In the unnamed code, we ran PBE calculations on 13 crystals that contain lead. The table holds the resulting density, bulk modulus and mean nearest-neighbour distance. The column with the mean atomic mass was not calculated in the simulations but taken from the formula of each crystal.

| crystal | structure | density (g/cm³) | bulk modulus (GPa) | mean nearest-neighbour distance (Å) | mean atomic mass (u) |
|---|---|---|---|---|---|
| ZnPb | CsCl type | 9.231 | 42.55 | 3.1697 | 136.3 |
| Hf3Pb3N8 | Imm2 | 10.208 | 149.94 | 2.1809 | 90.7 |
| SnPb2S3 | P-3m1 | 6.592 | 52.88 | 2.9670 | 104.9 |
| SrHf2PbO6 | Pmm2 | 8.543 | 136.43 | 2.1659 | 74.8 |
| SrGe2PbO6 | P4/mmm | 7.647 | 157.26 | 2.0922 | 53.6 |
| NbPbO3 | cubic perovskite | 8.482 | 177.87 | 2.2115 | 69.6 |
| InPb | R-3m | 8.918 | 37.53 | 3.4726 | 161.0 |
| PtRhPb4 | I422 | 13.156 | 76.59 | 2.9755 | 187.8 |
| Pb4Te2SeS | P2/m | 7.793 | 43.50 | 3.1151 | 149.4 |
| Ti2Pb2SO5 | Amm2 | 6.459 | 59.60 | 2.0499 | 62.2 |
| Pb7SeS6 | C2/m | 7.419 | 51.77 | 3.0034 | 123.0 |
| Sn3Pb3Te5S | Pmmm | 6.930 | 41.24 | 3.1600 | 137.3 |
| NiRhPb4 | I422 | 12.146 | 73.19 | 2.9186 | 165.1 |

The largest mean nearest-neighbour distance in the table belongs to InPb and the smallest mean nearest-neighbour distance to Ti2Pb2SO5. In most cases, the crystals whose bulk modulus is higher are those whose mean nearest-neighbour distance is smaller. NbPbO3 and Ti2Pb2SO5 go against this tendency. The bulk modulus is 177.87 GPa for NbPbO3 and 59.60 GPa for Ti2Pb2SO5, so it is higher for NbPbO3, but the mean nearest-neighbour distance of NbPbO3 is larger: 2.2115 Å compared with 2.0499 Å.